**Density of states near the Fermi level, distance to the site's neighbours and change in volume per atom of point defects in crystals that contain germanium**

The workflow computed density of states near the Fermi level, distance to the site's neighbours and change in volume per atom for 10 point defects in crystals that contain germanium. It used PBE as the method and CP2K as the program. The results are collected in the following table.

```
crystal      crystal structure                      defect  DOS within 0.4 eV of the Fermi level (states/eV per atom)  mean distance to neighbours (Å)  change in volume (%)
Si3Ge2Sn2C3                R3m                      25% In                                                      0.108                             2.59                 1.891
Si3Ge5C2                    Cm                      10% Sb                                                      0.132                             2.63                 2.564
Si2Ge3Sn                  P3m1  Bi-doped, cell of 24 atoms                                                      0.162                             2.75                 1.583
Ge5Sn3                      Pm                    16.7% Ga                                                      0.170                             2.53                -2.866
SiGeSn2                   Pmm2                    12.5% As                                                      0.178                             2.70                -1.530
Pt2SiGe                 P2_1/m                    12.5% Zn                                                      0.321                             2.78                 1.431
Pd4SiGe3                P2_1/m                    12.5% Au                                                      0.324                             2.83                 2.006
Ge7C                      P3m1                    14.3% Bi                                                      0.335                             2.79                12.312
Pd2Pt2GeSn                Pmmm                      25% In                                                      0.398                             2.96                 2.740
Ti3NbSi2Ge2               Pmmm                    12.5% Sb                                                      0.609                             2.99                 2.367
```

The largest distance to the site's neighbours in the table is that of Ti3NbSi2Ge2 with 12.5% Sb, 2.99 Å. The smallest is that of Ge5Sn3 with 16.7% Ga, 2.53 Å. Crystals with a larger distance to the site's neighbours mostly have a higher density of states near the Fermi level as well. The tendency does not hold for every pair. For Si3Ge5C2 with 10% Sb, the distance to the site's neighbours is larger than for Ge5Sn3 with 16.7% Ga (2.63 Å and 2.53 Å), but the density of states near the Fermi level is lower (0.132 states/eV per atom and 0.170 states/eV per atom).